Results for crystals that contain indium: calculated effective hole mass, effective electron mass and minimum direct gap

Calculations with LAK in VASP provided the effective hole mass, effective electron mass and minimum direct gap of 15 crystals that contain indium, which are presented in the following table. All structures were first relaxed using r2SCAN, and the present calculations were performed on these relaxed structures. The column for mean atomic mass is derived from the chemical formulae rather than from the calculations.

| crystal | structure | mean atomic mass (u) | hole mass (mₑ) | electron mass (mₑ) | minimum direct gap (eV) |
|---|---|---|---|---|---|
| Al5InP6 | P3m1 | 36.30 | 0.455 | 0.4 | 2.52 |
| Sc4InN5 | R-3m | 36.47 | 0.417 | 0.4 | 2.00 |
| Sc4InN5 | I4/m | 36.47 | 0.474 | 0.5 | 2.02 |
| AlInO3 | Imma | 37.96 | 1.580 | 0.3 | 2.84 |
| AlIn2BN4 | I-4 | 40.43 | 1.144 | 0.2 | 2.14 |
| Sc2Ga2InN5 | R3m | 41.42 | 0.688 | 0.5 | 2.82 |
| ScInN2 | P4/nmm | 46.95 | 0.528 | 0.4 | 1.23 |
| AlIn2AsN4 | I-4 | 48.45 | 1.479 | 0.6 | 0.93 |
| Al2GaIn5N8 | Cm | 50.62 | 0.460 | 0.2 | 1.25 |
| AlGaIn4N6 | Cm | 53.34 | 0.360 | 0.1 | 1.14 |
| AlIn3N4 | Pm | 53.43 | 0.364 | 0.1 | 1.06 |
| In8As5P3 | P2 | 86.63 | 0.145 | 0.1 | 0.90 |
| AlIn5As6 | Cm | 87.55 | 0.138 | 0.1 | 0.87 |
| In4GeP2Te | I-42m | 90.18 | 0.139 | 0.1 | 0.67 |
| AlInCdTe4 | I-4 | 109.23 | 0.323 | 0.5 | 2.02 |

Of all entries, AlInO3 has the largest minimum direct gap and In4GeP2Te the smallest minimum direct gap, at 2.84 eV and 0.67 eV respectively. An inverse relation between mean atomic mass and minimum direct gap is apparent. Crystals whose mean atomic mass is higher generally have a smaller minimum direct gap, though not in every case. AlInCdTe4 and AlIn2AsN4 go against this tendency. AlInCdTe4 has the higher mean atomic mass of the two (109.23 u against 48.45 u). Yet its minimum direct gap is larger: 2.02 eV against 0.93 eV. Crystals that contain arsenic, 3 in number, show a mean minimum direct gap of 0.90 eV, while the others show 1.81 eV.